## A table of density, formation energy and volume per atom for crystals that contain sulfur

Using the unnamed code with PBEsol+D3(BJ)-ATM, the density, formation energy and volume per atom were calculated for 6 crystals that contain sulfur, and the table below gives the values.

```
crystal   structure  density (g/cm³)  formation energy (eV/atom)  volume per atom (Å³)
WSeS            R3m              9.3                     -0.8055                 17.63
WMoSe2S2      P-6m2              7.9                     -0.8599                 17.67
TaS2           Pa-3              7.7                     -0.8049                 17.67
Hf3SnS8          P2              6.0                     -1.3054                 20.96
Hf4Se3S5         Cm              7.2                     -1.5530                 21.44
Zr4Se3S5         Cm              4.9                     -1.5506                 21.61
```

With 21.61 Å³, Zr4Se3S5 shows the largest volume per atom of the set, whereas WSeS, at 17.63 Å³, shows the smallest volume per atom. A tendency can be seen for the density to be lower in crystals whose volume per atom is larger. Hf4Se3S5 and Hf3SnS8 run against this tendency: the volume per atom of Hf4Se3S5 is larger (21.44 Å³ against 20.96 Å³), yet its density is higher (7.2 g/cm³ against 6.0 g/cm³). Density equals mean atomic mass over volume per atom. For Hf4Se3S5, the mean atomic mass is 92.6 u, compared with 75.9 u for Hf3SnS8, and this difference outweighs the larger volume per atom, so Hf4Se3S5 is denser.